The table lists the lattice parameter a, bulk modulus, elastic constant C11 and Young's modulus of 6 crystals of space group P6_3mc that contain selenium. We calculate all values with Stillinger-Weber in LAMMPS 22 Jul 2025.

```json
[
  {"crystal": "Hg3TeSe2", "a (Å)": 4.3868, "bulk modulus (GPa)": 47, "C11 (GPa)": 69.65, "Young's modulus (GPa)": 44.39},
  {"crystal": "HgCdSe2", "a (Å)": 4.2888, "bulk modulus (GPa)": 53, "C11 (GPa)": 87.34, "Young's modulus (GPa)": 63.88},
  {"crystal": "Hg2SeS", "a (Å)": 4.2175, "bulk modulus (GPa)": 59, "C11 (GPa)": 89.69, "Young's modulus (GPa)": 57.10},
  {"crystal": "ZnSe", "a (Å)": 4.0086, "bulk modulus (GPa)": 63, "C11 (GPa)": 100.33, "Young's modulus (GPa)": 70.91},
  {"crystal": "ZnHgSe2", "a (Å)": 4.1452, "bulk modulus (GPa)": 59, "C11 (GPa)": 100.40, "Young's modulus (GPa)": 59.88},
  {"crystal": "Zn3Te2Se", "a (Å)": 4.2008, "bulk modulus (GPa)": 69, "C11 (GPa)": 113.54, "Young's modulus (GPa)": 74.78}
]
```

As a rule, the table shows a smaller lattice parameter a for crystals whose bulk modulus is higher. Compared with ZnSe, Zn3Te2Se goes against the trend. It has a higher bulk modulus, 69 GPa instead of 63 GPa, and still its lattice parameter a of 4.2008 Å is larger than the 4.0086 Å of ZnSe. For the lattice parameter a, we find a mean of 4.1182 Å among the 3 crystals that contain zinc and a mean of 4.2977 Å among the others. Hg3TeSe2 has the largest lattice parameter a in the table (4.3868 Å), and ZnSe has the smallest lattice parameter a (4.0086 Å).